**Crystals of space group P4/nmm: calculated density of states near the Fermi level and volume per atom**

For 9 crystals of space group P4/nmm, density of states near the Fermi level and volume per atom were computed using LDA in VASP, and the results are collected below. No calculation lies behind the mean atomic mass. It is fixed by the composition in the formula.

| crystal | mean atomic mass (u) | DOS within 0.2 eV of the Fermi level (states/eV per atom) | volume per atom (Å³) |
|---|---|---|---|
| CoRuAs | 78 | 1.39 | 12.52 |
| CrCoAs | 62 | 1.07 | 12.02 |
| TiRh | 75 | 1.00 | 14.30 |
| TiTaN | 81 | 0.90 | 12.04 |
| TiMo2N | 63 | 0.58 | 12.33 |
| YFeAsO | 59 | 0.48 | 14.52 |
| TaAlN | 74 | 0.36 | 12.75 |
| CaBe2Ge2 | 41 | 0.16 | 15.01 |
| NaAlSi | 26 | 0.14 | 19.87 |

Sorting by volume per atom puts the crystals roughly, but not strictly, in order of falling density of states near the Fermi level. Compare CoRuAs with TiTaN. The volume per atom of CoRuAs is 12.52 Å³, that of TiTaN 12.04 Å³, and yet the density of states near the Fermi level of CoRuAs (1.39 states/eV per atom) is higher than that of TiTaN (0.90 states/eV per atom). Compare CoRuAs and TiMo2N. Their volumes per atom almost match (12.52 Å³, 12.33 Å³), while their densities of states near the Fermi level differ clearly (1.39 states/eV per atom, 0.58 states/eV per atom). Of all entries, NaAlSi has the largest volume per atom (19.87 Å³) and CrCoAs the smallest (12.02 Å³). Averaged over the 3 crystals that contain nitrogen, the volume per atom is 12.37 Å³, against 14.71 Å³ for the rest. LDA usually gives volumes slightly smaller than measured, and so densities slightly too high.